The table lists the band gaps of 11 crystals that contain lead, calculated with rSCAN in GPAW. The calculations rest on structures relaxed earlier with PBE. The column of mean atomic mass is fixed by the composition and does not depend on the calculations.

| crystal | structure | mean atomic mass (u) | band gap (eV) |
|---|---|---|---|
| SiGe2PbO8 | C2 | 42.4 | 2.06 |
| Ti2SnPbO6 | P4/mmm | 51.8 | 1.53 |
| CaPbF4 | P4/mmm | 53.9 | 4.82 |
| PbTiO3 | R3m | 60.6 | 2.67 |
| ZrTiPb2O6 | I4mm | 64.9 | 2.61 |
| Ca2PbP2 | P-4m2 | 69.9 | 0.35 |
| Ge7Pb | P3m1 | 89.5 | 0.00 |
| CdPbTeS | R3m | 119.8 | 0.55 |
| Cs2SnPbI6 | P4/m | 135.3 | 1.22 |
| HgPbTeSe | Pmm2 | 153.6 | 0.16 |
| CuAuSn4Pb4 | C2 | 156.4 | 0.00 |

Ordered by mean atomic mass, the crystals fall roughly into the reverse order of band gap. The trend does not hold for CaPbF4 relative to SiGe2PbO8. The mean atomic mass is higher for CaPbF4 (53.9 u) than for SiGe2PbO8 (42.4 u), while the band gap is larger for CaPbF4 (4.82 eV) than for SiGe2PbO8 (2.06 eV).